## Crystals of space group Cmc2_1 and their calculated band gap and mean nearest-neighbour distance

For 8 crystals of space group Cmc2_1, the table gives the band gap and mean nearest-neighbour distance. These are calculated values, obtained with PBE+D3(BJ) in VASP. The mean atomic mass is fixed by the composition, so it is given here without any calculation.

| crystal | mean atomic mass (u) | band gap (eV) | mean nearest-neighbour distance (Å) |
|---|---|---|---|
| AlHO2 | 15 | 5.47 | 1.450 |
| MgSn2O3 | 52 | 1.10 | 2.074 |
| SiP | 30 | 1.02 | 2.263 |
| In2Te5 | 124 | 0.59 | 2.830 |
| HfGeTe4 | 127 | 0.17 | 2.744 |
| ZrPbTe4 | 135 | 0.00 | 2.886 |
| MoTeC | 79 | 0.00 | 2.206 |
| ZrTiTe4 | 108 | 0.00 | 2.746 |

- Crystals with a larger band gap mostly have a lower mean atomic mass.
- In2Te5 and MoTeC go against the tendency. Although the band gap of In2Te5 is larger (0.59 eV versus 0.00 eV), its mean atomic mass is higher than that of MoTeC (124 u versus 79 u).
- The 5 crystals that contain tellurium have a mean band gap of 0.15 eV, the others one of 2.53 eV.